# Properties of sheets that contain indium: effective electron mass and mean nearest-neighbour distance

Listed here are effective electron mass and mean nearest-neighbour distance for 10 sheets that contain indium. The values were obtained from calculations with PBE in CP2K.

| crystal | electron mass (mₑ) | mean nearest-neighbour distance (Å) |
|---|---|---|
| InBCO | 0.52 | 1.90 |
| In4N3Cl3 | 0.13 | 2.26 |
| In2SeS | 0.21 | 2.62 |
| AlGaIn4Te3Se3 | 0.15 | 2.63 |
| In4Se3S | 0.20 | 2.64 |
| InGe2SbS5 | 0.21 | 2.67 |
| InSe | 0.37 | 2.69 |
| InBi2SbS6 | 0.26 | 2.70 |
| InBi2SbSe6 | 0.19 | 2.84 |
| InBi2SbTe6 | 0.26 | 3.06 |

No consistent tendency links the mean nearest-neighbour distance to the effective electron mass among the listed crystals. InBi2SbTe6 shows the largest mean nearest-neighbour distance of the table and InBCO the smallest.